## Calculated gap between filled and empty levels and maximum atomic spin moment of point defects in crystals that contain nitrogen

Calculated values of the gap between filled and empty levels and maximum atomic spin moment follow for 9 point defects in crystals that contain nitrogen. The method is LDA, and the program is VASP. Before these calculations, the structures were relaxed with HSE06.

```
crystal	crystal structure	defect	gap between filled and empty levels (eV)	max. spin moment of an atom (μB)
CuPN2	I-42d	Pd-doped, cell of 64 atoms	0.305	0.526
Si2N2O	Cmc2_1	Ir-doped, cell of 60 atoms	0.384	0.524
Mg2PN3	Cmc2_1	Sb-doped, cell of 48 atoms	0.135	0.240
ZnCN2	I-42d	Se-doped, cell of 32 atoms	0.477	0.234
Si3N4	P31c	Ag-doped, cell of 56 atoms	0.175	0.225
Mg2AsN3	Cmc2_1	Se-doped, cell of 48 atoms	0.049	0.215
MgGeN2	Pna2_1	Bi-doped, cell of 32 atoms	0.000	0.172
CN	Pnnm	Ga-doped, cell of 64 atoms	0.000	0.155
BeSiN2	Pna2_1	S-doped, cell of 64 atoms	0.530	0.136
```

Between the maximum atomic spin moment and the gap between filled and empty levels there is no clear relation in this data. The largest maximum atomic spin moment belongs to Pd-doped CuPN2 (0.526 μB), the smallest maximum atomic spin moment to S-doped BeSiN2 (0.136 μB).